Below are surface energy and band gap of 12 films that contain scandium. All values come from PBEsol calculations run in VASP 6.6.1.

\begin{tabular}{lrrrr}
\hline
crystal & crystal structure & film & surface energy (J/m²) & band gap (eV) \\
\hline
ScB12(001) & Fm-3m & 3.7 Å & 3.91 & 0.0 \\
Sc5GaN6(010) & C2/m & 9.4 Å & 2.69 & 0.8 \\
ScOF(010) & P2\_1/c & 5.1 Å & 2.03 & 2.7 \\
ScInN2(010) & Pna2\_1 & 10.6 Å & 1.53 & 1.6 \\
ScInCu2(110) & Heusler & 4.5 Å & 1.47 & 0.0 \\
ScAl(110) & CsCl type & 16.6 Å & 1.46 & 0.0 \\
Y2ScAlO6(11-20) & P-6m2 & 5.3 Å & 1.26 & 3.0 \\
YSc2In3N6(100) & C2/m & 7.0 Å & 1.19 & 1.2 \\
Sc3InN4(100) & I4/mmm & 6.8 Å & 1.17 & 1.3 \\
NaLi2Sc3N3Cl3(010) & Cm & 10.0 Å & 1.15 & 2.5 \\
ScNbGa2Sb2(010) & Amm2 & 7.9 Å & 1.15 & 0.0 \\
Sc2S3(010) & C2/m & 10.9 Å & 0.58 & 1.3 \\
\hline
\end{tabular}

The surface energy is highest for ScB12(001) and lowest for Sc2S3(010), at 3.91 J/m² and 0.58 J/m². No clear link between the band gap and the surface energy is visible here.